### The ionisation energy and band gap of films that contain strontium from calculation

We calculated the ionisation energy and band gap of 10 films that contain strontium with PBEsol, using GPAW, and collected the results in the table below.

| crystal | crystal structure | film | ionisation energy (eV) | band gap (eV) |
|---|---|---|---|---|
| SrBrF(100) | P4/nmm | 10.5 Å | 5.8 | 4.3 |
| SrZn2Sb2(10-11) | P-3m1 | 13.8 Å | 4.2 | 0.3 |
| CsSrCl3(110) | Cmcm | 8.3 Å | 6.9 | 4.8 |
| SrCaPBr(110) | P4/mmm | 12.3 Å | 3.3 | 0.5 |
| Sr2Ca2H7F(010) | – | 14 Å, F at the surface | 3.8 | 2.7 |
| Sr4Ca6S5F10(11-20) | – | 10 Å, Sr at the surface | 4.0 | 2.8 |
| SrTe(110) | – | 9 Å, Sr at the surface | 4.3 | 1.7 |
| SrH2(001) | Pnma | 18.0 Å | 4.2 | 2.8 |
| Sr2MgB2O6(100) | C2/m | 7.9 Å | 4.5 | 3.4 |
| SrCl2(010) | Pnnm | 6.6 Å | 7.5 | 5.1 |

A larger band gap was, as a rule, accompanied by a higher ionisation energy. Against this tendency, the band gap of Sr2Ca2H7F(010) (2.7 eV) exceeded that of SrZn2Sb2(10-11) (0.3 eV), while the ionisation energy of Sr2Ca2H7F(010), at 3.8 eV, was lower than that of SrZn2Sb2(10-11), at 4.2 eV.